## Crystals of three elements: Fermi velocity, density of states near the Fermi level and volume per atom

The following data cover 7 crystals of three elements. Their Fermi velocity, density of states near the Fermi level and volume per atom were calculated with r2SCAN, using VASP. Unlike the other values, the mean atomic mass is fixed by the formula and was not calculated.

```
crystal	mean atomic mass (u)	mean Fermi velocity (×10⁵ m/s)	DOS within 0.2 eV of the Fermi level (states/eV per atom)	volume per atom (Å³)
AgAu2Bi (F-43m)	177.7	10.303	0.374	20.567
MgGeSb2 (R3m)	85.1	3.564	0.301	31.984
In2AsN (P3m1)	79.6	3.332	0.150	21.529
TiAl2Ag (P-6m2)	52.4	3.988	0.445	16.294
ZnNi2C (Heusler)	48.7	3.349	0.706	9.894
MnAlFe2 (Heusler)	48.4	2.615	0.936	12.406
TiVC2 (R-3m)	30.7	4.221	0.407	9.494
```

Where the volume per atom is larger, the mean atomic mass is generally higher too. One departure from the tendency involves MgGeSb2 and AgAu2Bi. Although MgGeSb2 has the larger volume per atom of the two, at 31.984 Å³ against 20.567 Å³, its mean atomic mass of 85.1 u is lower than the 177.7 u of AgAu2Bi.